### Calculated density, minimum direct gap and volume per atom for crystals that contain tellurium

For this part of the report we calculated the density, minimum direct gap and volume per atom of 10 crystals that contain tellurium using PBE in CP2K, and the results are collected in the table. Unlike the other columns, the mean atomic mass is taken from the formula and not from the calculations. PBE usually gives volumes slightly larger than measured, so the densities come out slightly too low. It is worth remembering that some of these crystals exist only on paper, and calculations of this kind do not show which ones can be made.

| crystal | structure | mean atomic mass (u) | density (g/cm³) | minimum direct gap (eV) | volume per atom (Å³) |
|---|---|---|---|---|---|
| Na2Li2TeO | R-3m | 33.91 | 2.67 | 0.233 | 21.065 |
| Ba2TeO | P3m1 | 104.56 | 4.28 | 1.253 | 40.557 |
| Pb3Te2S | I4/mmm | 151.48 | 7.58 | 0.318 | 33.184 |
| GeTe | rock salt | 100.11 | 6.10 | 0.382 | 27.267 |
| Pb5Te2S3 | R-3m | 138.74 | 7.63 | 0.622 | 30.206 |
| Zn4TeS3 | Cm | 60.66 | 4.48 | 0.737 | 22.502 |
| Sb2As2Te5Se | Pm | 111.03 | 5.85 | 0.401 | 31.494 |
| Pb4TeSe2S | C2/m | 143.30 | 7.76 | 0.421 | 30.679 |
| Mg2TeS | P-4m2 | 52.07 | 3.05 | 1.810 | 28.385 |
| Ge2SnTe3 | Cm | 107.80 | 5.78 | 0.259 | 30.991 |

Crystals with a higher mean atomic mass mostly also have a larger volume per atom. One case that goes against this is Pb4TeSe2S compared with Ba2TeO. With a mean atomic mass of 143.30 u against 104.56 u, Pb4TeSe2S has the higher mean atomic mass, but its volume per atom of 30.679 Å³ is smaller than the 40.557 Å³ of Ba2TeO. Pb5Te2S3 compared with Ge2SnTe3 does not follow the tendency either. With 138.74 u against 107.80 u, Pb5Te2S3 has the higher mean atomic mass, yet Pb5Te2S3 has a volume per atom of 30.206 Å³, which is smaller than the 30.991 Å³ we got for Ge2SnTe3. The volume per atom ranges from 21.065 Å³ for Na2Li2TeO up to 40.557 Å³ for Ba2TeO.